**Crystals of four elements, calculated volume per atom, density and density of states near the Fermi level**

The table below lists the volume per atom, density and density of states near the Fermi level of 6 crystals of four elements, calculated at the rev-vdW-DF2 level with VASP 6.6.1.

| crystal | structure | volume per atom (Å³) | density (g/cm³) | DOS within 0.2 eV of the Fermi level (states/eV per atom) |
|---|---|---|---|---|
| Mg2CuCl2O2 | I4/mmm | 15.0 | 3.40 | 0.127 |
| GeSnI2O2 | P4mm | 22.3 | 5.92 | 0.379 |
| VPtSe2S2 | P3m1 | 19.4 | 6.69 | 0.407 |
| NbMoSnSe6 | P3m1 | 22.6 | 6.38 | 0.426 |
| ZnCu2WO4 | P4/mmm | 10.4 | 8.82 | 0.513 |
| InFePBr | P4mm | 21.8 | 5.35 | 0.681 |

In this table there is no clear relationship between volume per atom and density. For reference, density is mean atomic mass over volume per atom. Taking u and Å³, the quotient times 1.6605 is the density in g/cm³. Splitting the table, the 3 crystals that contain oxygen give a mean volume per atom of 15.9 Å³ and the others 21.3 Å³.